Crystals of space group Pmma: mean nearest-neighbour distance, effective hole mass and formation energy

Here we look at 9 crystals of space group Pmma. For each one, the mean nearest-neighbour distance, effective hole mass and formation energy were calculated with PBEsol, using VASP.

| crystal | mean nearest-neighbour distance (Å) | hole mass (mₑ) | formation energy (eV/atom) |
|---|---|---|---|
| HfSnO4 | 1.971 | 3.85 | -2.492 |
| ZrTiO4 | 1.982 | 1.74 | -3.317 |
| Sr2SiGeO6 | 1.996 | 1.06 | -2.627 |
| ScInN2 | 2.128 | 0.74 | -0.902 |
| LuZrNO2 | 2.077 | 0.51 | -2.416 |
| YHfNO2 | 2.079 | 0.49 | -2.668 |
| LaTiNO2 | 2.069 | 0.42 | -2.814 |
| TlPbBrCl2 | 2.942 | 0.38 | -0.979 |
| CaPbO2 | 2.309 | 0.32 | -1.996 |

Broadly speaking, where the mean nearest-neighbour distance is larger, the formation energy is higher as well. Compared with HfSnO4, LaTiNO2 has the larger mean nearest-neighbour distance (2.069 Å against 1.971 Å), yet its formation energy of -2.814 eV/atom is lower than the -2.492 eV/atom of HfSnO4. The highest formation energy in this table is that of ScInN2, -0.902 eV/atom, while the lowest is that of ZrTiO4, -3.317 eV/atom. It is worth remembering that not all of these crystals need to be makeable, and calculations of this kind cannot tell us which are. Some exist only on paper.